### Calculated values: band gap, density and volume per atom of crystals of space group R-3 that contain oxygen

This table gives calculated band gap, density and volume per atom for 8 crystals of space group R-3 that contain oxygen. The calculations used PBEsol and were run in Quantum ESPRESSO 7.5. Calculations with PBEsol generally underestimate band gaps compared with measurement. Whether every one of these crystals can actually be made is not settled by such calculations. Some are known only on paper.

| crystal | band gap (eV) | density (g/cm³) | volume per atom (Å³) |
|---|---|---|---|
| Li2TaSbO6 | 3.058 | 6.5 | 10.484 |
| Hf3SiO8 | 3.157 | 9.4 | 10.172 |
| NaTaO3 | 4.695 | 6.5 | 12.790 |
| In6TeO12 | 1.128 | 7.1 | 12.385 |
| Li2VSbO6 | 1.713 | 4.8 | 9.774 |
| Ir3WO8 | 0.000 | 12.6 | 9.771 |
| Li2NbSbO6 | 2.809 | 5.1 | 10.535 |
| Na2MoSiO6 | 1.546 | 4.5 | 9.904 |

For the crystals listed, the band gap varies without any clear dependence on the density.